For 7 crystals that contain aluminium, volume per atom, band gap and effective hole mass were calculated with PBEsol using the unnamed code. The results are listed below.

<table>
<tr><th>crystal</th><th>volume per atom (Å³)</th><th>band gap (eV)</th><th>hole mass (mₑ)</th></tr>
<tr><td>Al6Ag2As3PTe4 (Fmm2)</td><td>25.8</td><td>0.7</td><td>0.6</td></tr>
<tr><td>AlGa2SbP2 (Imm2)</td><td>22.8</td><td>0.7</td><td>0.2</td></tr>
<tr><td>Al3CuP2Se2 (P-4m2)</td><td>20.9</td><td>0.9</td><td>0.5</td></tr>
<tr><td>AlGaCu2SeS3 (P1)</td><td>18.9</td><td>1.0</td><td>0.4</td></tr>
<tr><td>LaYAl2O6 (P-3m1)</td><td>12.5</td><td>3.5</td><td>1.7</td></tr>
<tr><td>Sc4Al3InN8 (P2/m)</td><td>10.4</td><td>0.7</td><td>0.3</td></tr>
<tr><td>ScAl2GaO6 (P-3m1)</td><td>9.9</td><td>3.4</td><td>0.8</td></tr>
</table>

Effective hole mass and band gap tend to rise together: where effective hole mass is larger, band gap is usually larger. Compare Al6Ag2As3PTe4 and AlGaCu2SeS3: Al6Ag2As3PTe4 has the larger effective hole mass (0.6 mₑ, 0.4 mₑ), yet its band gap of 0.7 eV is smaller than that of AlGaCu2SeS3, 1.0 eV. The 3 entries that contain phosphorus have an average band gap of 0.8 eV, compared with 2.1 eV for all other entries.